Maximum zone-centre phonon frequency without LO shift and elastic constant C13 of crystals of space group P-6m2

For 15 crystals of space group P-6m2, the maximum zone-centre phonon frequency without LO shift and elastic constant C13 were computed at the LDA level with VASP. The results are collected in the table.

```
crystal     max. phonon at Γ, no LO shift (cm⁻¹)  C13 (GPa)
NbW2CN2                                    711.8     216.23
TaNbC2                                     706.3     151.22
YAlN2                                      667.8      87.05
LaScO3                                     664.8      59.60
TaNbN2                                     629.5     166.18
NaNbSeS                                    417.7      43.41
Al6NiRu                                    415.8      53.42
NaTaSeS                                    386.8      43.87
MoTeSe                                     342.0      14.74
CsBa2PBr2                                  240.1      18.06
Na3ICl2                                    239.3      14.43
CsBa2PI2                                   228.2      16.93
Rb3ICl2                                    164.7      13.75
AgAu2Sn                                    153.7     104.05
Ba2AgAuBi2                                 138.3      25.12
```

The highest elastic constant C13 in the table is found for NbW2CN2 (216.23 GPa), the lowest for Rb3ICl2 (13.75 GPa). Crystals with a higher elastic constant C13 tend to have a higher maximum zone-centre phonon frequency without LO shift as well. Against this trend, the maximum zone-centre phonon frequency without LO shift of AgAu2Sn (153.7 cm⁻¹) is lower than that of NaNbSeS (417.7 cm⁻¹), even though the elastic constant C13 of AgAu2Sn (104.05 GPa) is higher than that of NaNbSeS (43.41 GPa). Averaged over the 3 crystals that contain nitrogen, the elastic constant C13 is 156.49 GPa. For the other crystals the average is 46.55 GPa.